Calculations with PBEsol in GPAW give the surface energy, electron affinity and ionisation energy of 18 films that contain cobalt, collected in the table below.

```
crystal            crystal structure    film  surface energy (J/m²)  electron affinity (eV)  ionisation energy (eV)
CdCoF4(010)                     Cmmm   6.9 Å                   0.41                    5.38                   5.412
MgCoF4(010)                     Cmmm   6.6 Å                   0.56                    5.06                   5.338
CoPtSeO(11-20)                   R3m   6.1 Å                   0.78                    4.96                   4.981
CoNiCuRu(100)                  I-4m2   3.6 Å                   2.41                    4.80                   4.850
CoIrSi2(100)                    P2_1   4.6 Å                   1.79                    4.74                   4.852
CoAs2(010)                    P2_1/c   5.8 Å                   1.43                    4.70                   4.927
Co2SbAsSe2(001)                 P2_1  17.4 Å                   1.08                    4.57                   4.816
Ti2CoAuGe2(100)               Pmn2_1   3.8 Å                   1.63                    4.48                   4.565
NbCo2SbS2(100)                Pmn2_1   5.4 Å                   0.88                    4.45                   4.524
CoSbS(001)                     P2_13   5.8 Å                   0.95                    4.44                   4.486
CoAgO2(11-20)                   R-3m   5.7 Å                   1.52                    4.41                   4.473
NbCoSn(110)             half-Heusler   8.3 Å                   2.37                    4.36                   4.380
NbCoPb(110)             half-Heusler  10.6 Å                   2.07                    4.33                   4.348
Hf2CoCuGe2(11-20)                R3m   4.1 Å                   2.06                    3.93                   4.096
ZrCoBi(110)             half-Heusler   4.3 Å                   1.56                    3.83                   3.976
NaCo2AgO4(010)                  C2/m   5.7 Å                   1.45                    3.54                   3.735
ScCoTe(110)             half-Heusler   4.2 Å                   1.34                    3.31                   3.507
Cs2ScCoBr6(10-10)              P-3m1  19.7 Å                   0.10                    2.43                   3.259
```

As a rule, ionisation energy and electron affinity rise together in this table. The tendency has exceptions, among them CoAs2(010) and CoNiCuRu(100). Although the ionisation energy of CoAs2(010) is higher, at 4.927 eV against 4.850 eV, its electron affinity is smaller: 4.70 eV against 4.80 eV. Looking at ionisation energy alone, CdCoF4(010) leads with 5.412 eV, and Cs2ScCoBr6(10-10) trails with 3.259 eV.